The table holds Fermi velocity and density of states near the Fermi level for 8 elemental crystals. The values come from vdW-DF2 calculations run in SIESTA 5.4.2.

```
crystal  structure  mean Fermi velocity (×10⁵ m/s)  DOS within 0.2 eV of the Fermi level (states/eV per atom)
Sr             bcc                            3.64                                                       0.81
Mg             bcc                           11.75                                                       0.42
Na             bcc                           11.52                                                       0.42
Mg             hcp                           10.35                                                       0.39
W              bcc                            7.68                                                       0.49
Sc             hcp                            2.21                                                       2.09
Li             fcc                            7.87                                                       0.49
Li             hcp                            7.58                                                       0.49
```

Where the density of states near the Fermi level is higher, the Fermi velocity is mostly lower. The tendency fails for Mg (bcc) and Mg (hcp). Although Mg (bcc) has the higher density of states near the Fermi level (0.42 states/eV per atom against 0.39 states/eV per atom), its Fermi velocity is higher (11.75 ×10⁵ m/s against 10.35 ×10⁵ m/s). The highest density of states near the Fermi level in the table belongs to Sc (2.09 states/eV per atom), the lowest to Mg (hcp) (0.39 states/eV per atom).